For 11 crystals of space group Pmm2 we calculated the degree of spin polarisation near the Fermi level and formation energy with PBEsol in VASP 6.6.1, and the results are in the table below. Unlike the other columns, the mean atomic mass needs no calculation beyond the formula.

```
crystal     degree of spin polarisation (%)  mean atomic mass (u)  formation energy (eV/atom)
Ba2VCoO6                              56.31                  48.1                       -2.34
KTiSeO                                95.81                  45.5                       -1.58
CsTiSeO                               80.14                  68.9                       -1.56
RbTiSeO                               97.04                  57.1                       -1.56
CaTiAsBr                              71.23                  60.7                       -0.84
Al5Cu2IrRu                            19.31                  61.7                       -0.03
CaMn2CdBi4                             2.43                 137.3                        0.01
MnCoNiPd                              40.68                  69.7                        0.04
MnCo2Ni4Ru                             6.48                  63.6                        0.07
CoCu2RhIr2                             0.53                 112.2                        0.13
Co2AgIr                               38.82                 104.5                        0.36
```

RbTiSeO comes out with the highest degree of spin polarisation near the Fermi level, at 97.04 %, while CoCu2RhIr2 has the lowest degree of spin polarisation near the Fermi level, at 0.53 %. There is a rough trend that the formation energy is lower where the degree of spin polarisation near the Fermi level is higher. The trend breaks for Co2AgIr and CaMn2CdBi4. Co2AgIr has a degree of spin polarisation near the Fermi level of 38.82 % and CaMn2CdBi4 one of 2.43 %, yet the formation energy is 0.36 eV/atom for Co2AgIr and 0.01 eV/atom for CaMn2CdBi4, so higher for Co2AgIr. Averaged over the 4 crystals that contain titanium, the degree of spin polarisation near the Fermi level is 86.06 %. For the rest it is 23.51 %.

These results don't settle whether each crystal can be made. Some of them have only ever existed on paper.